Calculated density and maximum zone-centre phonon frequency without LO shift, crystals that contain mercury

The table lists density and maximum zone-centre phonon frequency without LO shift for 11 crystals that contain mercury. We compute all values with PBE in CP2K.

| crystal | structure | density (g/cm³) | max. phonon at Γ, no LO shift (cm⁻¹) |
|---|---|---|---|
| CdHgTeSe | R3m | 6.4 | 150.2 |
| HgPbTeS | P3m1 | 6.5 | 179.1 |
| HgPbTeSe | Pmm2 | 6.5 | 126.9 |
| NiHg | CsCl type | 13.6 | 168.9 |
| ScHgGe | half-Heusler | 7.5 | 179.8 |
| GaInHgTe4 | I-4 | 5.9 | 197.8 |
| CdHgTeSe | Pmm2 | 6.4 | 158.0 |
| LaHg2 | P6/mmm | 10.9 | 108.9 |
| Cd3Hg2Te5 | R3m | 6.2 | 145.2 |
| HgZnTe2 | R3m | 6.5 | 164.8 |
| SrHgTe2 | R-3m | 6.6 | 110.7 |

The maximum zone-centre phonon frequency without LO shift does not follow the density in any clear way here. For the maximum zone-centre phonon frequency without LO shift, GaInHgTe4 leads the table with 197.8 cm⁻¹, and LaHg2 comes last with 108.9 cm⁻¹. The density hardly separates HgPbTeS (6.5 g/cm³) from SrHgTe2 (6.6 g/cm³). The maximum zone-centre phonon frequency without LO shift does, with 179.1 cm⁻¹ against 110.7 cm⁻¹.